Quantum ESPRESSO was used with PBEsol for all entries. The table holds maximum shift of a host atom and gap between filled and empty levels. It covers 11 point defects in crystals that contain oxygen.

| crystal | crystal structure | defect | max. shift of a host atom (Å) | gap between filled and empty levels (eV) |
|---|---|---|---|---|
| LaYH6O6 | P-6 | O interstitial, cell of 29 atoms | 1.165 | 4.0 |
| LiAlO2 | P4_12_12 | O vacancy, cell of 31 atoms | 0.270 | 3.5 |
| HfTiO4 | C2/m | Hf-on-Ti antisite, cell of 36 atoms | 0.111 | 2.9 |
| Si2CSO | Cc | C vacancy, cell of 29 atoms | 0.613 | 1.9 |
| ZnPbO2 | P4/nmm | O vacancy (next to 4 Pb), cell of 31 atoms | 0.140 | 0.2 |
| HfO2 | P2_1/c | H interstitial, cell of 25 atoms | 0.234 | 0.0 |
| Au2O3 | Fdd2 | H interstitial, cell of 31 atoms | 0.128 | 0.0 |
| AlGaIn2O6 | P-6m2 | In interstitial, cell of 31 atoms | 1.619 | 0.0 |
| GaCuO2 | P6_3/mmc | Cu vacancy, cell of 31 atoms | 0.048 | 0.0 |
| NaVO2 | R-3m | Na vacancy, +1.5% biaxial strain in the (001) plane, cell of 35 atoms | 0.131 | 0.0 |
| BaTi2PbO6 | I4mm | Ba interstitial, cell of 31 atoms | 1.054 | 0.0 |

Among these crystals, the In interstitial in AlGaIn2O6 has the largest maximum shift of a host atom. The Cu vacancy in GaCuO2 has the smallest one. There is no clear trend between the gap between filled and empty levels and the maximum shift of a host atom. High and low values are mixed.